For 13 crystals of space group C2/m that contain oxygen, the net spin moment per atom and band gap on the k-point mesh were calculated with r2SCAN using VASP, and the results are collected in the following table. The crystal structures were not relaxed with the method used for the properties but, in a preceding step, with PBE+U. Gaps under 0.1 eV are given as zero.

| crystal | net moment per atom (μB) | gap on the k-point mesh (eV) |
|---|---|---|
| Rb2CoSe2O6 | 0.000 | 1.8 |
| Mn3NiAg4O8 | 0.812 | 0.0 |
| Li4TiFe3O8 | 0.324 | 0.0 |
| RbLi7Co2O6 | 0.000 | 1.5 |
| K2ZrCo2O6 | 0.000 | 1.5 |
| Li3Cr2FeO6 | 0.000 | 0.9 |
| NaVOF3 | 0.167 | 1.7 |
| Na3Fe2SbO6 | 0.000 | 0.5 |
| SrCr3O6 | 0.800 | 0.0 |
| CrCoCu2O4 | 0.859 | 0.0 |
| La4CoO7 | 0.000 | 1.4 |
| Na2Ti3CrO9 | 0.133 | 0.6 |
| CsKCr4O9 | 0.533 | 0.0 |

Separating the table into the 5 crystals that contain chromium and the rest gives mean values of the net spin moment per atom of 0.465 μB and 0.163 μB respectively. On the whole, the band gap on the k-point mesh runs against the net spin moment per atom, with crystals of larger net spin moment per atom mostly showing a smaller band gap on the k-point mesh. A counterexample is provided by NaVOF3, whose net spin moment per atom of 0.167 μB is larger than the 0.000 μB of Na3Fe2SbO6, while its band gap on the k-point mesh of 1.7 eV is larger than that of Na3Fe2SbO6, which is 0.5 eV.